**Table of density of states near the Fermi level and work function for films with (110) faces**

This table gathers calculated density of states near the Fermi level and work function for 14 films with (110) faces. The calculations were done in GPAW with LDA. All structures used here had first been relaxed with PBEsol.

| crystal | crystal structure | film | DOS within 0.2 eV of the Fermi level (states/eV per atom) | work function (eV) |
|---|---|---|---|---|
| Ti2C(110) | Fd-3m | 6.4 Å | 0.789 | 4.084 |
| Co2C(110) | Pnnm | 12.2 Å | 1.159 | 4.054 |
| TaNbMo2(110) | Heusler | 9.0 Å | 0.928 | 4.748 |
| Al3Rh(110) | P4/mmm | 10.1 Å | 0.591 | 4.697 |
| In(110) | – | 13 Å, In at the surface | 0.575 | 4.105 |
| MoB4(110) | Immm | 5.1 Å | 0.394 | 5.222 |
| Al2NiRh(110) | P4/mmm | 10.4 Å | 0.467 | 4.988 |
| Al2CoRu(110) | P4/mmm | 6.2 Å | 1.104 | 5.079 |
| YAl(110) | CsCl type | 10.1 Å | 0.603 | 3.491 |
| Co(110) | fcc | 11.0 Å | 1.219 | 4.777 |
| Cr3Co5W2(110) | – | 9 Å, W at the surface | 1.182 | 4.908 |
| YCu(110) | CsCl type | 9.7 Å | 0.831 | 3.457 |
| InSn2(110) | – | 12 Å, In at the surface | 0.652 | 4.164 |
| Sc2ZnPb(110) | P4/mmm | 9.8 Å | 1.111 | 4.157 |

For these crystals, the work function and the density of states near the Fermi level seem to vary independently of each other. The highest density of states near the Fermi level belongs to Co(110) (1.219 states/eV per atom). The lowest density of states near the Fermi level belongs to MoB4(110) (0.394 states/eV per atom). TaNbMo2(110) (4.748 eV) and Al3Rh(110) (4.697 eV) match closely in work function. In density of states near the Fermi level they are clearly apart, with 0.928 states/eV per atom and 0.591 states/eV per atom. Averaged over the 4 crystals that contain cobalt, the density of states near the Fermi level is 1.166 states/eV per atom. For the rest it is 0.694 states/eV per atom.